# Computed formation energy, density of states near the Fermi level and lattice parameter c for a set of crystals of space group P4mm that contain germanium

For each of 6 crystals of space group P4mm that contain germanium, the formation energy, density of states near the Fermi level and lattice parameter c were calculated using PBE as implemented in SIESTA 5.4.2, and the results are collected in the following table.

```
crystal,formation energy (eV/atom),DOS within 0.2 eV of the Fermi level (states/eV per atom),c (Å)
YPd3Ge,-0.7289,0.6,5.674
Pt2SiGe,-0.4190,0.2,5.093
Pd2SiGe,-0.3942,0.3,5.189
NiPtSiGe,-0.3223,0.3,5.069
NiIrSiGe,-0.3013,0.4,5.080
NiPdSiGe,-0.2912,0.3,5.077
```

The values of lattice parameter c span the interval between 5.069 Å, for NiPtSiGe, and 5.674 Å, for YPd3Ge. Crystals with a larger lattice parameter c generally have a lower formation energy, although the trend is not without exceptions.

Pd2SiGe and Pt2SiGe depart from this trend: Pd2SiGe has the larger lattice parameter c (5.189 Å against 5.093 Å), yet its formation energy is higher (-0.3942 eV/atom against -0.4190 eV/atom). A mean lattice parameter c of 5.075 Å is found for the 3 crystals that contain nickel, and a mean of 5.319 Å for all others.